# Calculated density of states near the Fermi level and maximum atomic spin moment of crystals that contain germanium

For 7 crystals that contain germanium I calculated the density of states near the Fermi level and maximum atomic spin moment with mBEEF, running the calculations in VASP. The table lists the results. The column with the mean atomic mass comes from the formulas, not from the calculations.

```
crystal             mean atomic mass (u)  DOS within 0.2 eV of the Fermi level (states/eV per atom)  max. spin moment of an atom (μB)
Mn3Ge (Cu3Au type)                 59.36                                                        0.9                               2.4
TiCo2Ge (Heusler)                  59.59                                                        0.2                               1.2
CrCo2Ge (Heusler)                  60.62                                                        0.4                               2.3
CrNiGe (P6_3/mmc)                  61.11                                                        0.4                               3.3
CrCoGe (P6_3/mmc)                  61.19                                                        0.5                               2.9
MnCo2Ge (Heusler)                  61.36                                                        0.3                               3.3
MnNi4Ge3 (Im-3m)                   63.45                                                        0.4                               3.9
```

I see a tendency for crystals with a higher mean atomic mass to have a larger maximum atomic spin moment too, with some exceptions. TiCo2Ge has a higher mean atomic mass than Mn3Ge (59.59 u against 59.36 u), yet its maximum atomic spin moment is smaller (1.2 μB against 2.4 μB). Of the crystals in the table, 3 contain manganese. Their mean maximum atomic spin moment is 3.2 μB, while the others average 2.4 μB.